# Crystals that contain zirconium: computed effective hole mass, minimum direct gap and volume per atom

The table below lists the effective hole mass, minimum direct gap and volume per atom of 9 crystals that contain zirconium, all calculated with r2SCAN in VASP.

```
crystal             hole mass (mₑ)  minimum direct gap (eV)  volume per atom (Å³)
ZrTiSe4 (Pmmn)                 0.3                     0.52                26.686
Zr3HfS8 (P-4m2)                0.4                     1.19                20.671
ZrTiSn2O6 (P4/mmm)             0.4                     1.94                13.149
ZrGeO4 (Pmn2_1)                1.8                     2.60                11.107
Sr3ZrTi2O9 (Cmmm)              1.4                     2.87                12.762
BaZr2SnO6 (Cmcm)               0.7                     2.91                14.759
Zr2HfSiO8 (Immm)               1.7                     3.06                11.419
Zr2TiPb3O9 (Pm)                0.6                     3.17                14.081
Sr2ZrO4 (I4/mmm)               1.5                     3.89                15.519
```

Where the volume per atom is larger, the effective hole mass is mostly smaller. Compared with ZrTiSn2O6, Sr2ZrO4 has the larger volume per atom (15.519 Å³ against 13.149 Å³). Even so, its effective hole mass is larger: 1.5 mₑ against 0.4 mₑ. The volume per atom spans from 11.107 Å³ for ZrGeO4 up to 26.686 Å³ for ZrTiSe4.